The table below lists minimum optical phonon frequency, effective electron mass and volume per atom for 11 crystals that contain tellurium, all calculated with r2SCAN in the unnamed plane-wave code.

```json
[
  {"crystal": "MgPb2TeO6", "structure": "Fm-3m", "min. optical phonon at Γ (cm⁻¹)": -103.7, "electron mass (mₑ)": 0.49, "volume per atom (Å³)": 12.73},
  {"crystal": "MgZnHgTe3", "structure": "P3m1", "min. optical phonon at Γ (cm⁻¹)": 25.2, "electron mass (mₑ)": 0.08, "volume per atom (Å³)": 32.57},
  {"crystal": "Mg6TeSe5", "structure": "P3m1", "min. optical phonon at Γ (cm⁻¹)": 29.1, "electron mass (mₑ)": 0.22, "volume per atom (Å³)": 27.45},
  {"crystal": "Zn5Te2Se3", "structure": "R3m", "min. optical phonon at Γ (cm⁻¹)": 32.9, "electron mass (mₑ)": 0.12, "volume per atom (Å³)": 25.03},
  {"crystal": "Zn2AlAuTe4", "structure": "I-42m", "min. optical phonon at Γ (cm⁻¹)": 33.6, "electron mass (mₑ)": 0.10, "volume per atom (Å³)": 29.28},
  {"crystal": "MgPb3Te2Se2", "structure": "R3m", "min. optical phonon at Γ (cm⁻¹)": 35.5, "electron mass (mₑ)": 0.24, "volume per atom (Å³)": 29.93},
  {"crystal": "MgZn4Te5", "structure": "I-4m2", "min. optical phonon at Γ (cm⁻¹)": 38.6, "electron mass (mₑ)": 0.13, "volume per atom (Å³)": 29.57},
  {"crystal": "NaAlTe2", "structure": "I-42d", "min. optical phonon at Γ (cm⁻¹)": 40.3, "electron mass (mₑ)": 0.23, "volume per atom (Å³)": 33.87},
  {"crystal": "YCuTe2", "structure": "I-42d", "min. optical phonon at Γ (cm⁻¹)": 41.7, "electron mass (mₑ)": 1.42, "volume per atom (Å³)": 33.16},
  {"crystal": "NaLiTe", "structure": "P4/nmm", "min. optical phonon at Γ (cm⁻¹)": 72.4, "electron mass (mₑ)": 0.46, "volume per atom (Å³)": 25.01},
  {"crystal": "BeTeO4", "structure": "I-4", "min. optical phonon at Γ (cm⁻¹)": 157.5, "electron mass (mₑ)": 0.66, "volume per atom (Å³)": 14.82}
]
```

NaAlTe2 comes out on top for volume per atom with 33.87 Å³, while MgPb2TeO6 sits at the bottom with 12.73 Å³. We could not find any clear link between effective electron mass and volume per atom in these results. If a frequency in the table is negative, it is really an imaginary frequency, and the structure it belongs to is not stable in this form.